## Computed volume per atom, formation energy and maximum atomic spin moment: crystals of space group Fddd

For 8 crystals of space group Fddd, volume per atom, formation energy and maximum atomic spin moment were calculated with PBE+U, using VASP. Mean atomic masses come from the formulas, not from the calculations.

```
crystal     mean atomic mass (u)  volume per atom (Å³)  formation energy (eV/atom)  max. spin moment of an atom (μB)
CaCr2P2O10                 24.40                 11.19                      -2.610                               2.6
SrCr2P2O10                 27.57                 11.62                      -2.607                               2.6
BaCr2P2O10                 30.88                 12.11                      -2.576                               2.6
SrMn2P2O10                 27.96                 11.87                      -2.458                               3.7
Na3Mn2O4                   26.98                 14.53                      -1.769                               4.2
CsK2Mn2O4                  42.78                 18.35                      -1.704                               4.3
EuIr2C2                   112.08                 14.74                       0.168                               6.7
BaGdAl3Au                  95.42                 25.36                      -0.406                               7.0
```

BaGdAl3Au has the largest volume per atom in the table, 25.36 Å³, and CaCr2P2O10 the smallest, 11.19 Å³. A higher formation energy is mostly found in crystals whose volume per atom is larger. BaCr2P2O10 does not fit this trend. Its volume per atom is larger than that of SrMn2P2O10 (12.11 Å³ against 11.87 Å³), yet its formation energy is lower (-2.576 eV/atom against -2.458 eV/atom).